### Calculated Poisson's ratio, Debye temperature and shear modulus of crystals that contain platinum

We calculated the Poisson's ratio, Debye temperature and shear modulus of 18 crystals that contain platinum. The method was MACE-MPA-0, and the program was MACE.

```
crystal        structure  Poisson's ratio  elastic Debye temperature (K)  shear modulus (GPa)
Pt2NCl             P-4m2           0.4150                            166                   18
HfPt           CsCl type           0.4117                            177                   32
PdPt5Ge3            Amm2           0.4182                            196                   32
Pd3PtSi8            C2/m           0.3560                            366                   48
NiPtSi             I-4m2           0.3665                            298                   51
Pt6SiGe3            C2/m           0.3649                            255                   54
Zr3Al3Cu2Pt        P-62m           0.2948                            353                   55
Hf4NiPt3Ge4          R3m           0.3444                            272                   57
NiPd3Pt4Si8           Pm           0.3243                            357                   67
Ni2PdPtRu2Si3       Amm2           0.3383                            385                   73
Fe2PdPt           P4/mmm           0.3099                            350                   78
NiPtRu2Si3Ge          Pm           0.2988                            407                   79
Fe3CoNi6Pt2           Pm           0.3060                            409                   88
MnFePt6           I4/mmm           0.3298                            312                   94
FeCoPt2             Pmmm           0.3063                            348                   95
CoNiPt2             Pmmm           0.3153                            349                   97
Co3Pt2              C2/m           0.3103                            376                  102
Co5NiPt2            Immm           0.2805                            432                  113
```

Co5NiPt2 has the highest Debye temperature in the table, 432 K. Pt2NCl has the lowest, 166 K. As a rule, the Debye temperature is lower where the Poisson's ratio is higher. The rule does not always hold.

FeCoPt2 and Ni2PdPtRu2Si3 are a counterexample. With 0.3383 against 0.3063, Ni2PdPtRu2Si3 has the higher Poisson's ratio. But its Debye temperature is higher: 385 K, against 348 K for FeCoPt2. The mean Debye temperature is 383 K for the 5 crystals that contain cobalt, and 300 K for the rest.